Using MACE with MACE-MPA-0, we computed the shear modulus and bulk modulus of 8 crystals of space group Cmcm that contain tin. The results are listed in the table.

```
crystal   shear modulus (GPa)  bulk modulus (GPa)
WSiSn                   100.5                 168
ZrSn2                    56.7                  95
Ni2CuSn                  54.1                 145
Li4SnO4                  41.7                  79
Na2SnO3                  24.0                  53
LaSn4                    19.9                  51
SnSbClO2                 18.1                  52
Cu2AgSn                  17.7                  87
```

I found that a higher shear modulus usually went together with a higher bulk modulus. This did not hold for Na2SnO3 and Cu2AgSn. The shear modulus of Na2SnO3 was higher, 24.0 GPa against 17.7 GPa, yet its bulk modulus was lower, 53 GPa against 87 GPa. WSiSn had the highest shear modulus of all the crystals, 100.5 GPa, whereas the shear modulus of Cu2AgSn was the lowest, 17.7 GPa.